## Electron affinity and ionisation energy in a set of single layers that contain sulfur

The table below lists the electron affinity and ionisation energy of 9 single layers that contain sulfur, calculated with PBEsol in PySCF. Structural relaxation had been performed separately, with r2SCAN, before the values reported here were computed.

| crystal | electron affinity (eV) | ionisation energy (eV) |
|---|---|---|
| HfSnS4 | 6.4 | 6.74 |
| Hf2SnSe3S3 | 5.8 | 6.33 |
| Pt2SnS6 | 4.5 | 6.10 |
| HfSeS | 5.1 | 6.01 |
| Zr2Se3S | 5.4 | 5.94 |
| Hf2TeSeS2 | 5.0 | 5.47 |
| Sb2AsPS8 | 4.5 | 5.42 |
| Pd2Pt2TeSe4S3 | 4.1 | 5.40 |
| Hf4Te3SeS4 | 4.9 | 5.09 |

The ionisation energy and the electron affinity show a broad tendency to go together. Crystals with a higher ionisation energy mostly also have a larger electron affinity. Against this tendency, Pt2SnS6 has a higher ionisation energy than Hf2TeSeS2 (6.10 eV and 5.47 eV) but a smaller electron affinity (4.5 eV and 5.0 eV).